### Crystals of space group I-42m and their lattice parameter a and band gap

For 10 crystals of space group I-42m, this entry gives lattice parameter a and band gap as obtained from r2SCAN+D3(BJ) calculations in GPAW 26.7.0. Being fixed by the formula, the mean atomic mass is listed for reference and was not calculated.

| crystal | a (Å) | mean atomic mass (u) | band gap (eV) |
|---|---|---|---|
| ZnBe3O4 | 4.0228 | 19.55 | 5.18 |
| Si3GeS8 | 4.7906 | 34.45 | 1.60 |
| ZnGa2S4 | 5.1736 | 47.58 | 2.52 |
| Al4As3P | 5.6078 | 45.46 | 1.70 |
| Al4SbAs3 | 5.7811 | 56.81 | 1.51 |
| LiAlCd2Se4 | 5.9845 | 71.83 | 2.25 |
| AlCd2AuSe4 | 5.9926 | 95.58 | 0.73 |
| AlCd2AgSe4 | 6.0467 | 84.44 | 1.32 |
| CdCu2SiTe4 | 6.1009 | 97.25 | 0.78 |
| CdAu2SiTe4 | 6.2840 | 130.60 | 0.00 |

In most cases, a crystal whose mean atomic mass is higher also has a larger lattice parameter a. ZnGa2S4 runs against this tendency: its mean atomic mass of 47.58 u is higher than that of Al4As3P (45.46 u), yet its lattice parameter a, 5.1736 Å, is smaller than the 5.6078 Å of Al4As3P.